For 10 point defects in crystals that contain hydrogen, the defect formation energy, outward shift of the neighbours, maximum shift of a host atom and gap between filled and empty levels below were calculated with PBEsol in GPAW.

| crystal | crystal structure | defect | defect formation energy (eV) | mean outward shift of neighbours (Å) | max. shift of a host atom (Å) | gap between filled and empty levels (eV) |
|---|---|---|---|---|---|---|
| LiSrH3 | cubic perovskite | H vacancy, cell of 39 atoms | 1.336 | 0.01 | 0.036 | 0.00 |
| BaLiH3 | cubic perovskite | Li vacancy, cell of 39 atoms | 3.194 | 0.11 | 0.114 | 0.00 |
| LiAlH4 | I4_1/a | Al-on-Li antisite, cell of 60 atoms | 2.991 | 0.03 | 0.178 | 0.95 |
| AgH | wurtzite | Ag vacancy, cell of 35 atoms | 0.833 | -0.08 | 0.176 | 0.00 |
| LiHS | Pmc2_1 | H vacancy (site 1 of 2), cell of 23 atoms | 1.716 | 0.33 | 0.335 | 0.00 |
| Li2PdH4 | I4/mmm | Pd-on-Li antisite, cell of 28 atoms | 1.918 | -0.24 | 0.279 | 0.00 |
| AlHSe2 | Pnma | Se vacancy (3-fold site), cell of 31 atoms | 1.215 | -1.72 | 1.984 | 2.15 |
| NaH | rock salt | Na vacancy, cell of 53 atoms | 2.657 | 0.17 | 0.171 | 0.00 |
| LiH | R-3m | Li vacancy, −2.4% biaxial strain in the (111) plane, cell of 53 atoms | 2.194 | 0.11 | 0.112 | 0.00 |
| CaH2 | Pnma | Ca vacancy, cell of 23 atoms | 3.852 | 0.40 | 2.798 | 2.23 |

Crystals with a larger maximum shift of a host atom mostly have a larger gap between filled and empty levels. The tendency does not hold for the H vacancy in LiHS against the Al-on-Li antisite in LiAlH4. With a maximum shift of a host atom of 0.335 Å against 0.178 Å, the H vacancy in LiHS still has a gap between filled and empty levels of 0.00 eV, which is smaller than the 0.95 eV of the Al-on-Li antisite in LiAlH4. The maximum shift of a host atom of the Al-on-Li antisite in LiAlH4, 0.178 Å, is close to that of the Ag vacancy in AgH, 0.176 Å. The gap between filled and empty levels is not: 0.95 eV for the Al-on-Li antisite in LiAlH4, 0.00 eV for the Ag vacancy in AgH. The maximum shift of a host atom ranges from 0.036 Å for the H vacancy in LiSrH3 to 2.798 Å for the Ca vacancy in CaH2.

The defects are neutral, and their energies are for atoms exchanged with the pure elements.